In tblite, we ran GFN1-xTB calculations on 8 sulfur vacancies. The table holds the resulting maximum gap near the Fermi level, outward shift of the neighbours and maximum shift of a host atom.

```
crystal	crystal structure	defect	max. gap near the Fermi level (eV)	mean outward shift of neighbours (Å)	max. shift of a host atom (Å)
W3MoS8	P-6m2	S vacancy (site 1 of 4), cell of 47 atoms	0.2	-0.1	0.1
WSeS	P-6m2	S vacancy (site 2 of 2), cell of 35 atoms	0.5	-0.1	0.1
W2MoSe2S4	–	S vacancy (site 2 of 4), sheet, cell of 26 atoms	1.1	-0.1	0.1
W4SeS7	–	S vacancy (site 3 of 3), sheet, cell of 35 atoms	1.4	-0.1	0.2
W4Se5S3	Cm	S vacancy (site 3 of 3), cell of 23 atoms	0.2	-0.1	0.1
WMoS4	–	S vacancy (next to 2 Mo and 1 W), sheet, cell of 35 atoms	1.1	-0.1	0.2
WS2	P6_3/mmc	S vacancy, +2.4% biaxial strain in the (0001) plane, cell of 23 atoms	0.2	-0.1	0.1
WMo3Se5S3	P3m1	S vacancy (site 1 of 3), cell of 35 atoms	0.7	-0.2	0.2
```

In most cases, the crystals whose maximum shift of a host atom is larger are also those whose maximum gap near the Fermi level is larger. One exception is the S vacancy in WMo3Se5S3, whose maximum shift of a host atom of 0.2 Å is larger than the 0.1 Å of the S vacancy in W2MoSe2S4, whilst its maximum gap near the Fermi level, 0.7 eV, is smaller than 1.1 eV.